## Crystals of four elements: static permittivity and birefringence

Below you'll find static permittivity and birefringence of 11 crystals of four elements, as calculated with r2SCAN in the unnamed code. Unlike the other columns, the mean atomic mass follows from the formula alone.

| crystal | structure | mean atomic mass (u) | static relative permittivity | birefringence, extraordinary less ordinary index |
|---|---|---|---|---|
| Mg4CdSe2S3 | R3m | 46.38 | 7.0 | 0.00 |
| Cs2LiYCl6 | Fm-3m | 57.44 | 9.4 | 0.00 |
| Ba2IClF2 | P4mm | 79.17 | 8.3 | -0.04 |
| SiBPN4 | R3 | 17.99 | 6.4 | -0.02 |
| Al3Ga2AsP4 | R3m | 41.92 | 10.5 | 0.00 |
| Y2Sc3GaN6 | R3 | 38.87 | 28.8 | 0.13 |
| KNa2SbS4 | I-42m | 41.88 | 10.4 | -0.01 |
| Ca4LiB3N6 | Im-3m | 20.27 | 13.5 | 0.00 |
| LiTaCu2S4 | P-42m | 55.40 | 5.2 | -0.41 |
| MgBe4CdTe6 | P3 | 78.20 | 8.7 | 0.03 |
| Na3TaSe3S | R3m | 64.86 | 3.2 | -0.02 |

There is a tendency for static permittivity and birefringence to rise together: where the static permittivity is higher, the birefringence is usually higher too. An exception shows up with Al3Ga2AsP4, whose static permittivity of 10.5 is higher than that of MgBe4CdTe6 (8.7). Its birefringence, 0.00, is nonetheless lower than the 0.03 of MgBe4CdTe6. The same thing happens with KNa2SbS4 and Mg4CdSe2S3. Although KNa2SbS4 has a higher static permittivity (10.4 vs. 7.0), its birefringence is lower, with -0.01 for KNa2SbS4 against 0.00 for Mg4CdSe2S3. Mean static permittivity: 16.2 for the 3 crystals that contain nitrogen, 7.8 for all the others.